Band gap, ionisation energy and electron affinity in films with (100) faces, calculated values

Values of band gap, ionisation energy and electron affinity for 7 films with (100) faces. They were calculated in VASP with LAK. Before these calculations, all structures had been relaxed with PBEsol.

```
crystal          crystal structure                    film  band gap (eV)  ionisation energy (eV)  electron affinity (eV)
SrLaGaO4(100)                 I4mm                   5.8 Å            2.8                   4.523                   1.726
GaInAs2(100)                Pmn2_1                   4.2 Å            1.9                   5.389                   3.498
AlB2N3(100)                  I-4m2                   8.1 Å            1.8                   5.609                   3.800
BaSeS3(100)                 P2_1/m                  16.3 Å            1.6                   5.062                   3.417
Mg3ZnSnO5(100)                   –  9 Å, Sn at the surface            1.1                   5.421                   4.335
AlGa2Sb2As(100)               Imm2                   8.5 Å            0.9                   4.853                   3.953
Al3BiAs2(100)                I-4m2                   8.3 Å            0.7                   4.697                   3.951
```

The band gap of SrLaGaO4(100) is 2.8 eV, the largest here. The band gap of Al3BiAs2(100) is 0.7 eV, the smallest here. Band gap and electron affinity tend to move in opposite directions. Where the band gap is larger, the electron affinity is mostly smaller.

Compare Mg3ZnSnO5(100) with Al3BiAs2(100). Mg3ZnSnO5(100) has the larger band gap (1.1 eV against 0.7 eV), but its electron affinity is larger (4.335 eV against 3.951 eV). Split the table by whether the crystals contain aluminium. The 3 that do have a mean band gap of 1.1 eV. The others average 1.9 eV.